This entry covers 10 crystals that contain magnesium. Their density, formation energy and minimum optical phonon frequency were calculated with SevenNet-0, using SevenNet 0.13.0.

| crystal | structure | density (g/cm³) | formation energy (eV/atom) | min. optical phonon at Γ (cm⁻¹) |
|---|---|---|---|---|
| LuMg3 | Cu3Au type | 4.2 | -0.0113 | 105 |
| MgZnHg2Te4 | Pmm2 | 6.1 | -0.4262 | 24 |
| MgScB4 | Pmmm | 3.2 | -0.5392 | 168 |
| MgPb3O4 | P4/mmm | 8.4 | -1.3140 | -178 |
| SrMgCl4 | Cmc2_1 | 2.7 | -2.1876 | 37 |
| MgTaO3 | cubic perovskite | 6.5 | -2.2342 | -213 |
| Mg2TaAlO6 | Fm-3m | 5.3 | -2.4908 | -312 |
| MgNb2O6 | P-42_1m | 4.7 | -2.6249 | -104 |
| Mg2ScNbO6 | Pmm2 | 3.3 | -2.6254 | -207 |
| LuMgScO4 | I4mm | 6.4 | -2.9702 | -247 |

Of all entries, MgScB4 shows the highest minimum optical phonon frequency (168 cm⁻¹). The lowest minimum optical phonon frequency belongs to Mg2TaAlO6 (-312 cm⁻¹). The minimum optical phonon frequency and the formation energy tend to rise together. Some crystals do not follow this.

MgNb2O6 and MgTaO3 do not fit the tendency. The minimum optical phonon frequency is -104 cm⁻¹ for MgNb2O6 and -213 cm⁻¹ for MgTaO3. The formation energy is -2.6249 eV/atom for MgNb2O6 and -2.2342 eV/atom for MgTaO3, so the formation energy of MgNb2O6 is lower. The mean minimum optical phonon frequency is -210 cm⁻¹ for the 6 crystals that contain oxygen. It is 84 cm⁻¹ for the remaining ones. The table lists phonon frequencies. A negative entry marks an imaginary frequency. An imaginary frequency means that the structure is not stable in this form. These results do not settle whether each crystal can be made. Some are purely theoretical.